### Films that contain nitrogen: work function and density of states near the Fermi level

Here are work function and density of states near the Fermi level of 18 films that contain nitrogen. Every number comes from a PBEsol calculation in VASP 6.6.1.

\begin{tabular}{lrrrr}
\hline
crystal & crystal structure & film & work function (eV) & DOS within 0.2 eV of the Fermi level (states/eV per atom) \\
\hline
Ti3MoCN(010) & Imm2 & 4.2 Å & 3.50 & 0.818 \\
Ta2Nb2CN3(010) & C2/m & 4.5 Å & 4.13 & 0.666 \\
TaW2N3(10-10) & P-62m & 17.3 Å & 4.61 & 0.475 \\
ZrHfN(100) & Pmn2\_1 & 4.9 Å & 3.49 & 0.921 \\
VN(11-20) & WC type & 6.8 Å & 4.14 & 0.668 \\
Zr2VCN2(010) & Imm2 & 9.0 Å & 3.03 & 0.383 \\
ZrTiVN3(11-20) & P3m1 & 9.1 Å & 3.07 & 0.505 \\
ZrTiNbN3(010) & Imm2 & 4.4 Å & 2.77 & 0.510 \\
Ti2NbN3(10-10) & P-3m1 & 10.4 Å & 3.94 & 0.445 \\
Ta2WCN2(010) & Amm2 & 5.8 Å & 4.49 & 0.512 \\
ZrHfCN(010) & P2\_1/m & 8.1 Å & 3.22 & 0.260 \\
AlBSbN(11-20) & R3m & 8.5 Å & 4.30 & 0.130 \\
WMo2N3(11-20) & P-6m2 & 7.1 Å & 4.48 & 0.609 \\
Ti2N(100) & rutile & 7.4 Å & 3.34 & 1.183 \\
Zr4SN4O(001) & – & 8 Å, S at the surface & 4.71 & 0.088 \\
Ti5VN6(100) & C2/m & 12.6 Å & 3.06 & 0.450 \\
Ta3Mo3N4(110) & P4mm & 4.3 Å & 3.64 & 0.876 \\
GdYN2(110) & P4/mmm & 4.9 Å & 2.54 & 0.017 \\
\hline
\end{tabular}

I see no consistent connection between density of states near the Fermi level and work function in these data. Of all entries, Ti2N(100) has the highest density of states near the Fermi level, at 1.183 states/eV per atom. GdYN2(110) has the lowest, at 0.017 states/eV per atom.